**Worked example on crystals that contain nickel: Debye temperature, formation energy and bulk modulus**

The values in the table were not taken from experiment but calculated with PET-OMat-S in UPET: they gave the Debye temperature, formation energy and bulk modulus of 9 crystals that contain nickel.

```
crystal                elastic Debye temperature (K)  formation energy (eV/atom)  bulk modulus (GPa)
TiNiPt (Imm2)                                  314.3                     -0.6888                 188
AlGaNiPd (P4mm)                                333.0                     -0.5995                 144
Fe2Ni2Pt3Ir (Pmmm)                             348.0                     -0.1569                 140
MnFeNiPt (Cmmm)                                405.4                     -0.1354                  69
NiAuSn8 (C222)                                 160.0                     -0.1039                  49
CoNiPt (P2/m)                                  366.8                     -0.0682                 197
Fe2Co6Ni6PdPt (I-42m)                          426.4                     -0.0238                 177
MnCoNi2 (P3m1)                                 472.5                      0.0291                 146
CoNiPtRu (Pmmm)                                392.7                      0.0792                 209
```

As a rule, though not without exceptions, the crystals with the higher Debye temperature were also those with the higher formation energy. This did not hold for AlGaNiPd and NiAuSn8. Although the Debye temperature was higher for AlGaNiPd (333.0 K) than for NiAuSn8 (160.0 K), the formation energy of AlGaNiPd (-0.5995 eV/atom) was lower than that of NiAuSn8 (-0.1039 eV/atom). For the 4 entries that contain cobalt, the mean formation energy came to 0.0041 eV/atom, whereas the other entries gave -0.3369 eV/atom.